Calculated maximum zone-centre phonon frequency without LO shift and volume per atom of crystals of three elements

For 16 crystals of three elements, the table gives maximum zone-centre phonon frequency without LO shift and volume per atom as calculated with LDA in the unnamed code. Unlike the other columns, the mean atomic mass comes from the formula alone.

| crystal | structure | mean atomic mass (u) | max. phonon at Γ, no LO shift (cm⁻¹) | volume per atom (Å³) |
|---|---|---|---|---|
| FeRuSe4 | P2/m | 78.8 | 317 | 16.60 |
| ZrHfSe4 | P-4m2 | 97.6 | 235 | 22.56 |
| NiIrSi | half-Heusler | 93.0 | 270 | 13.49 |
| Sc3AlN4 | Pm-3m | 27.2 | 574 | 10.30 |
| TeSO6 | R-3 | 32.0 | 809 | 9.27 |
| TaNb2C3 | Immm | 67.1 | 652 | 10.82 |
| In2GeS | R3m | 83.6 | 241 | 26.95 |
| MnZn6O8 | Fm-3m | 38.3 | 600 | 9.77 |
| GeSn2C | P3m1 | 80.5 | 532 | 21.14 |
| Mn3Ge2Pb | P6/mmm | 86.2 | 323 | 15.24 |
| CrMoO6 | P42_12 | 30.5 | 1037 | 12.39 |
| InAgO2 | P3m1 | 63.7 | 534 | 15.42 |
| Ba2I2O | Ibam | 108.9 | 396 | 33.05 |
| CaZrF6 | Fm-3m | 30.7 | 646 | 18.49 |
| Mn2FeNi | P4/mmm | 56.1 | 279 | 9.87 |
| ScInO3 | R-3 | 41.6 | 634 | 11.78 |

In most cases, the crystals with the higher mean atomic mass have the lower maximum zone-centre phonon frequency without LO shift. Against this tendency, TaNb2C3 has a higher mean atomic mass than Sc3AlN4 (67.1 u against 27.2 u) and yet a higher maximum zone-centre phonon frequency without LO shift (652 cm⁻¹ against 574 cm⁻¹).

One more counterexample is given by GeSn2C and Mn2FeNi. The mean atomic mass of GeSn2C, 80.5 u, is higher than the 56.1 u of Mn2FeNi, yet the maximum zone-centre phonon frequency without LO shift of GeSn2C, 532 cm⁻¹, is higher than the 279 cm⁻¹ of Mn2FeNi. The 6 crystals that contain oxygen have a mean maximum zone-centre phonon frequency without LO shift of 668 cm⁻¹, the others one of 407 cm⁻¹. The maximum zone-centre phonon frequency without LO shift ranges from 235 cm⁻¹ for ZrHfSe4 to 1037 cm⁻¹ for CrMoO6.